Below you'll find volume per atom and density for 9 crystals that contain bismuth. These are calculated values. I used SIESTA with RPBE. The mean atomic mass is not a result of the runs. It comes from the formula.

```json
[
  {"crystal": "Al2Ga2BiAs3", "structure": "Pm", "volume per atom (Å³)": 27.047, "mean atomic mass (u)": 78.4, "density (g/cm³)": 4.813},
  {"crystal": "Pb2BiPS6", "structure": "C2/m", "volume per atom (Å³)": 24.652, "mean atomic mass (u)": 84.7, "density (g/cm³)": 5.703},
  {"crystal": "KBiO2", "structure": "R-3m", "volume per atom (Å³)": 18.892, "mean atomic mass (u)": 70.0, "density (g/cm³)": 6.155},
  {"crystal": "Mn2BiBr", "structure": "P-6m2", "volume per atom (Å³)": 26.493, "mean atomic mass (u)": 99.7, "density (g/cm³)": 6.248},
  {"crystal": "LaSc2BiO6", "structure": "R32", "volume per atom (Å³)": 13.866, "mean atomic mass (u)": 53.4, "density (g/cm³)": 6.392},
  {"crystal": "LaGa2BiO6", "structure": "R32", "volume per atom (Å³)": 12.577, "mean atomic mass (u)": 58.3, "density (g/cm³)": 7.701},
  {"crystal": "AlInBi2", "structure": "Pmmm", "volume per atom (Å³)": 29.648, "mean atomic mass (u)": 139.9, "density (g/cm³)": 7.838},
  {"crystal": "KHf2BiO6", "structure": "Amm2", "volume per atom (Å³)": 14.848, "mean atomic mass (u)": 70.1, "density (g/cm³)": 7.840},
  {"crystal": "Hf6BiSb", "structure": "P-6m2", "volume per atom (Å³)": 22.919, "mean atomic mass (u)": 175.2, "density (g/cm³)": 12.695}
]
```

If you sort by mean atomic mass, the volume per atom mostly rises along with it. A higher mean atomic mass tends to mean a larger volume per atom. It doesn't hold for every pair. Hf6BiSb has a mean atomic mass of 175.2 u and Al2Ga2BiAs3 one of 78.4 u. Still, the volume per atom of Hf6BiSb (22.919 Å³) is smaller than that of Al2Ga2BiAs3 (27.047 Å³).

LaGa2BiO6 has the smallest volume per atom here, 12.577 Å³. At the other end is AlInBi2, with 29.648 Å³. The mean volume per atom is 15.046 Å³ for the 4 crystals that contain oxygen. For all others it is 26.152 Å³. Volumes from RPBE are usually a bit larger than measured ones, and densities therefore a bit too low.